Below are the elastic constant C12 and minimum optical phonon frequency of 14 crystals of space group I4/mmm. None of these values is measured: each was calculated with PET-OMat-S, using UPET 0.3.1.

```
crystal    C12 (GPa)  min. optical phonon at Γ (cm⁻¹)
NiW2          248.21                            120.4
HfMo2Si2      237.56                             86.4
HfTi6N7       204.73                             84.8
AlCo2Pt       183.40                            141.8
Nb2Cu3        179.40                            122.7
TaNiGe2       168.79                           -129.0
Ni2Cu2Ir      147.88                             83.8
CoNi2Ge6      107.34                             75.2
Co4NiSi10     105.30                             95.4
InNi2Cu        99.66                            144.0
YSc4N5         76.40                            126.2
Hf4As4C        76.39                             21.1
TiMn2Ga5       75.87                            102.2
Ba2HfTe4       14.74                            -28.8
```

In this table there is no clear relation between the minimum optical phonon frequency and the elastic constant C12. The highest minimum optical phonon frequency here is that of InNi2Cu, 144.0 cm⁻¹, and the lowest is found for TaNiGe2, -129.0 cm⁻¹. Any negative entries in the phonon table should be read as imaginary frequencies. Where one appears, the structure is not stable in the form given.